**Table of volume per atom and density, elemental crystals**

For 13 elemental crystals, volume per atom and density were computed. The method was HSE06, and the program was the unnamed code. The table shows the results.

\begin{tabular}{lrrr}
\hline
crystal & structure & volume per atom (Å³) & density (g/cm³) \\
\hline
Hf & bcc & 22.6 & 13.1 \\
Hf & fcc & 22.7 & 13.0 \\
Pd & fcc & 14.9 & 11.9 \\
Pb & diamond & 43.1 & 8.0 \\
In & hcp & 26.5 & 7.2 \\
In & fcc & 26.8 & 7.1 \\
Ga & fcc & 18.6 & 6.2 \\
Ga & Pm-3m & 19.5 & 5.9 \\
Al & fcc & 16.2 & 2.8 \\
Si & P6\_3/mmc & 20.1 & 2.3 \\
Si & diamond & 20.1 & 2.3 \\
Ca & fcc & 43.1 & 1.5 \\
K & bcc & 76.9 & 0.8 \\
\hline
\end{tabular}

No clear link between the density and the volume per atom appears here. Rule used: density equals mean atomic mass divided by volume per atom. Units are u and Å³. The factor 1.6605 gives g/cm³. The density is highest for Hf (bcc) (13.1 g/cm³) and lowest for K (0.8 g/cm³).